Calculated with PBEsol in VASP 6.6.1: mean nearest-neighbour distance and density of 19 crystals that contain tin.

```
crystal        structure  mean nearest-neighbour distance (Å)  density (g/cm³)
Ti3SnO8             P3m1                               1.8077            2.130
InAg4Sn2Sb        I4/mmm                               2.8173            8.234
SnPbBiSbCl2O4       Amm2                               2.3780            7.134
AgSn                P3m1                               2.9036            8.811
Cu2Ag3AuSn2          R3m                               2.7865           10.808
Zn2SnO3             Immm                               2.1172            6.931
Si3Ge5SnPb            Cm                               2.4521            5.295
Cu4AgAu3Sn4         Amm2                               2.6724           11.121
SiGe2SnO8           P3m1                               1.6902            2.689
Al2CuSn             P4mm                               2.7151            5.670
GeSnC2                Cm                               2.0229            6.496
In3CuAg2Sn2           Pm                               2.7741            8.295
Zr2Ge2SnC          I-4m2                               2.3947            5.458
Ge4SnSe5          I4/mmm                               2.7331            5.909
Ge2SnN4               Pm                               1.8658            5.589
AuPdSn8             P2/c                               2.8027            8.597
CoCuPdSn            Pmm2                               2.6555           10.303
Sn2Pb3Se4S            Cm                               2.9536            7.424
Si4Sn              I-4m2                               2.4151            3.401
```

Crystals with a higher density mostly have a larger mean nearest-neighbour distance as well. Cu4AgAu3Sn4 and Sn2Pb3Se4S go against this. Cu4AgAu3Sn4 has the higher density (11.121 g/cm³ against 7.424 g/cm³), yet its mean nearest-neighbour distance is smaller: 2.6724 Å against 2.9536 Å. Nearly equal density (5.670 g/cm³ for Al2CuSn, 5.589 g/cm³ for Ge2SnN4) comes here with clearly different mean nearest-neighbour distance, 2.7151 Å against 1.8658 Å.